The table below lists the distance to the site's neighbours and change in volume per atom of 10 point defects in crystals that contain indium, which I calculated with PET-OMat-S+D3(BJ) in UPET 0.3.1.

```json
[
  {"crystal": "GaInS2", "crystal structure": "P6_3mc", "defect": "25% Pb", "mean distance to neighbours (Å)": 2.8550, "change in volume (%)": 2.2},
  {"crystal": "GaIn3Se2S2", "crystal structure": "P3m1", "defect": "12.5% Cl, −3% biaxial strain in the (0001) plane", "mean distance to neighbours (Å)": 2.5633, "change in volume (%)": 0.3},
  {"crystal": "Zn2In2S5", "crystal structure": "R3m", "defect": "Cd-doped, cell of 36 atoms", "mean distance to neighbours (Å)": 2.5119, "change in volume (%)": 1.1},
  {"crystal": "Ga3In2P5", "crystal structure": "R3m", "defect": "12.5% Hg", "mean distance to neighbours (Å)": 2.5051, "change in volume (%)": -0.2},
  {"crystal": "ScGa2InO6", "crystal structure": "P-3m1", "defect": "P-doped, cell of 30 atoms", "mean distance to neighbours (Å)": 2.5024, "change in volume (%)": 6.0},
  {"crystal": "ScAlInN3", "crystal structure": "P3m1", "defect": "16.7% O", "mean distance to neighbours (Å)": 2.4977, "change in volume (%)": 4.3},
  {"crystal": "GaIn3Se3S", "crystal structure": "P3m1", "defect": "P-doped, −1.5% biaxial strain in the (0001) plane, cell of 32 atoms", "mean distance to neighbours (Å)": 2.3586, "change in volume (%)": -1.1},
  {"crystal": "Cs2InTlH6", "crystal structure": "Fm-3m", "defect": "Sn-doped, cell of 40 atoms", "mean distance to neighbours (Å)": 2.3345, "change in volume (%)": 2.7},
  {"crystal": "ScAl2InN4", "crystal structure": "I-4", "defect": "Sn-doped, cell of 32 atoms", "mean distance to neighbours (Å)": 2.1030, "change in volume (%)": 0.2},
  {"crystal": "In2Si2O7", "crystal structure": "C2/m", "defect": "7.14% N", "mean distance to neighbours (Å)": 1.6730, "change in volume (%)": 0.6}
]
```

The change in volume per atom ranges from -1.1 % for P-doped GaIn3Se3S to 6.0 % for P-doped ScGa2InO6. Knowing the change in volume per atom of a crystal in this set tells me little about its distance to the site's neighbours. I split the table into the 3 crystals that contain scandium and the remainder. The mean change in volume per atom is 3.5 % in the first group and 0.8 % in the second.